**Computed density, minimum direct gap and effective electron mass for a set of crystals of three elements**

The table below collects the density, minimum direct gap and effective electron mass for 15 crystals of three elements. Every value comes from an r2SCAN calculation carried out in VASP 6.6.1.

| crystal | structure | density (g/cm³) | minimum direct gap (eV) | electron mass (mₑ) |
|---|---|---|---|---|
| Ga2InAs3 | I-4m2 | 5.39 | 0.47 | 0.03 |
| WTeO6 | P6/mmm | 5.79 | 0.78 | 0.26 |
| HgPbSe2 | P3m1 | 6.84 | 0.81 | 0.15 |
| Al5In3As8 | P3m1 | 4.50 | 1.10 | 0.10 |
| Sc3InN4 | Cmmm | 5.39 | 1.17 | 0.34 |
| Al4Sb3As | P-43m | 4.10 | 1.29 | 0.18 |
| Cd3PbTe4 | R3m | 5.75 | 1.36 | 0.19 |
| Zn5PbTe6 | P3m1 | 5.79 | 1.41 | 0.68 |
| ZrGe2O6 | Immm | 6.13 | 1.48 | 0.28 |
| Zn3Te2Se | Imm2 | 5.54 | 1.59 | 0.12 |
| Na2NiO2 | Immm | 3.75 | 1.68 | 1.33 |
| Y2Mg3Bi4 | P-43m | 5.39 | 1.68 | 0.42 |
| Li2HgI4 | I-4 | 4.64 | 2.47 | 0.50 |
| Zr3HfO8 | I-42m | 7.16 | 4.76 | 0.87 |
| Al2SiO5 | Pnma | 3.24 | 6.14 | 0.43 |

The effective electron mass is largest for Na2NiO2, with 1.33 mₑ, and smallest for Ga2InAs3, with 0.03 mₑ. A larger effective electron mass mostly goes together with a larger minimum direct gap in this set, with some exceptions.

One departure from this trend is Sc3InN4: its effective electron mass of 0.34 mₑ is larger than that of Zn3Te2Se (0.12 mₑ), yet its minimum direct gap, 1.17 eV, is smaller than the 1.59 eV of Zn3Te2Se. The 5 crystals that contain oxygen have a mean effective electron mass of 0.63 mₑ, compared with 0.27 mₑ for the rest.